# Crystals of space group P-6m2: calculated density, minimum optical phonon frequency and mean nearest-neighbour distance

The table below lists the density, minimum optical phonon frequency and mean nearest-neighbour distance of 13 crystals of space group P-6m2, calculated with GFN1-xTB in tblite.

```json
[
  {"crystal": "SiGe3", "density (g/cm³)": 4.3, "min. optical phonon at Γ (cm⁻¹)": 44.30, "mean nearest-neighbour distance (Å)": 2.479},
  {"crystal": "Ge3C", "density (g/cm³)": 5.1, "min. optical phonon at Γ (cm⁻¹)": 43.90, "mean nearest-neighbour distance (Å)": 2.144},
  {"crystal": "NiRu11", "density (g/cm³)": 11.6, "min. optical phonon at Γ (cm⁻¹)": 26.12, "mean nearest-neighbour distance (Å)": 2.666},
  {"crystal": "ZrWSe4", "density (g/cm³)": 7.7, "min. optical phonon at Γ (cm⁻¹)": 16.95, "mean nearest-neighbour distance (Å)": 2.594},
  {"crystal": "W2Se3S", "density (g/cm³)": 9.6, "min. optical phonon at Γ (cm⁻¹)": 15.71, "mean nearest-neighbour distance (Å)": 2.486},
  {"crystal": "NiIr11", "density (g/cm³)": 19.8, "min. optical phonon at Γ (cm⁻¹)": 10.26, "mean nearest-neighbour distance (Å)": 2.750},
  {"crystal": "AlB3P2N2", "density (g/cm³)": 2.4, "min. optical phonon at Γ (cm⁻¹)": -225.87, "mean nearest-neighbour distance (Å)": 1.818},
  {"crystal": "AlB7As8", "density (g/cm³)": 4.2, "min. optical phonon at Γ (cm⁻¹)": -256.15, "mean nearest-neighbour distance (Å)": 1.968},
  {"crystal": "FeB3N4", "density (g/cm³)": 2.9, "min. optical phonon at Γ (cm⁻¹)": -574.83, "mean nearest-neighbour distance (Å)": 1.531},
  {"crystal": "SiC11", "density (g/cm³)": 2.2, "min. optical phonon at Γ (cm⁻¹)": -925.29, "mean nearest-neighbour distance (Å)": 1.525},
  {"crystal": "GeC11", "density (g/cm³)": 2.7, "min. optical phonon at Γ (cm⁻¹)": -934.35, "mean nearest-neighbour distance (Å)": 1.555},
  {"crystal": "SnC11", "density (g/cm³)": 3.1, "min. optical phonon at Γ (cm⁻¹)": -1079.83, "mean nearest-neighbour distance (Å)": 1.631},
  {"crystal": "PbC11", "density (g/cm³)": 3.9, "min. optical phonon at Γ (cm⁻¹)": -1084.11, "mean nearest-neighbour distance (Å)": 1.694}
]
```

Crystals with a larger mean nearest-neighbour distance generally have a higher minimum optical phonon frequency as well, although the trend is not without exceptions. Compare NiIr11 with SiGe3: the former has the larger mean nearest-neighbour distance, at 2.750 Å against 2.479 Å, but its minimum optical phonon frequency of 10.26 cm⁻¹ is lower than the 44.30 cm⁻¹ of SiGe3. SiGe3 tops the table for minimum optical phonon frequency with 44.30 cm⁻¹, while PbC11 comes last with −1084.11 cm⁻¹. By convention, imaginary phonon frequencies are reported here with a minus sign. Their presence shows that the structure, as it stands, is not stable.